## Refractive index, lattice parameter a, maximum zone-centre phonon frequency without LO shift and minimum direct gap of crystals with the rock-salt structure

Listed are 6 crystals with the rock-salt structure together with their refractive index, lattice parameter a, maximum zone-centre phonon frequency without LO shift and minimum direct gap. The values were calculated in the unnamed code with PBEsol.

| crystal | long-wavelength refractive index | a (Å) | max. phonon at Γ, no LO shift (cm⁻¹) | minimum direct gap (eV) |
|---|---|---|---|---|
| TlI | 2.564 | 6.884 | 54.3 | 1.77 |
| NaI | 1.865 | 6.404 | 118.2 | 3.59 |
| NaBr | 1.714 | 5.927 | 136.4 | 4.07 |
| NaCl | 1.602 | 5.602 | 166.5 | 5.01 |
| KCl | 1.544 | 6.244 | 138.3 | 5.10 |
| NaF | 1.377 | 4.629 | 239.8 | 6.20 |

In this table, ranking the crystals by refractive index gives precisely the opposite sequence to ranking them by minimum direct gap. In the series NaF 6.20 eV, NaCl 5.01 eV, NaBr 4.07 eV, NaI 3.59 eV, in which one element is replaced by the next member of its group, the minimum direct gap decreases at every step. At the upper end of the minimum direct gap values stands NaF, with 6.20 eV. At the lower end stands TlI, with 1.77 eV.